We calculated the density and volume per atom of 11 crystals of space group P312 with PBEsol in VASP. The results are collected in the table.

| crystal | density (g/cm³) | volume per atom (Å³) |
|---|---|---|
| TiGeO4 | 2.39 | 21.396 |
| Si3GeO8 | 2.41 | 16.324 |
| Li2FeP2Se6 | 4.39 | 20.798 |
| SrMoSnO6 | 5.10 | 14.396 |
| TaAl10W | 5.65 | 15.552 |
| LaCrTeO6 | 5.77 | 13.252 |
| CaBiAsO6 | 5.88 | 13.168 |
| BaTaSbO6 | 6.26 | 15.807 |
| AlGaIn2O4 | 6.63 | 12.225 |
| Nb6C2N | 8.12 | 13.534 |
| Ta4CN | 15.54 | 13.355 |

TiGeO4 shows the largest volume per atom in the table, 21.396 Å³, while AlGaIn2O4 shows the smallest, 12.225 Å³. In general, the density is lower where the volume per atom is larger. The tendency fails for Nb6C2N and CaBiAsO6. Although Nb6C2N has the larger volume per atom, 13.534 Å³ against 13.168 Å³, its density of 8.12 g/cm³ is higher than the 5.88 g/cm³ of CaBiAsO6. The higher density of Nb6C2N comes from its mean atomic mass of 66 u, compared with 47 u for CaBiAsO6. This outweighs its larger volume per atom.